Table of point defects in crystals that contain niobium with computed distance to the site's neighbours and change in volume per atom

We computed distance to the site's neighbours and change in volume per atom with r2SCAN in VASP for 17 point defects in crystals that contain niobium, and the table gives the results.

| crystal | crystal structure | defect | mean distance to neighbours (Å) | change in volume (%) |
|---|---|---|---|---|
| NbW2 | cubic Laves | Na-doped, cell of 24 atoms | 3.1343 | 0.4 |
| Nb2AlMo2C3 | P6_3/mmc | 25% Cd | 3.0844 | 1.1 |
| Ta2NbSi6 | C222 | 16.7% Al | 2.8705 | 2.0 |
| Ta2Nb2AsP3 | Cm | 16.7% Hf | 2.5945 | 1.0 |
| Nb3CrMoN5 | P3m1 | 20% S | 2.5003 | 8.1 |
| Nb4AsP3 | C2 | 8.33% O | 2.4878 | -1.6 |
| TaNbN2 | P-3m1 | 5.56% S | 2.3815 | 2.4 |
| Hf2Ta3Nb3C8 | Cm | 12.5% O | 2.3560 | 0.0 |
| ZrNbC2 | R-3m | 25% Sc | 2.3311 | -0.6 |
| Hf6NbN7 | R-3m | 14.3% O | 2.3249 | 0.3 |
| Ta4NbC5 | R-3m | 20% B | 2.2695 | 1.6 |
| HfNb5N6 | P-6m2 | 5.56% O | 2.2590 | 0.2 |
| TiNbAlC | P-3m1 | 25% Hf | 2.2264 | 2.2 |
| Nb3W3C5 | Cm | 6.67% B | 2.2110 | 0.4 |
| NbVN2 | P-6m2 | 25% Ta | 2.1972 | 0.0 |
| Nb2AlC | P6_3/mmc | W-doped, cell of 32 atoms | 2.1359 | -0.6 |
| Y2TaNbO8 | P2 | 12.5% N | 1.9778 | 1.6 |

The largest distance to the site's neighbours in the table belongs to Na-doped NbW2 (3.1343 Å), the smallest to Y2TaNbO8 with 12.5% N (1.9778 Å). Sorting the table by distance to the site's neighbours does not bring the change in volume per atom into any clear order. Although Nb3CrMoN5 with 20% S and Nb4AsP3 with 8.33% O share nearly the same distance to the site's neighbours, 2.5003 Å and 2.4878 Å, their changes in volume per atom of 8.1 % and -1.6 % are clearly different.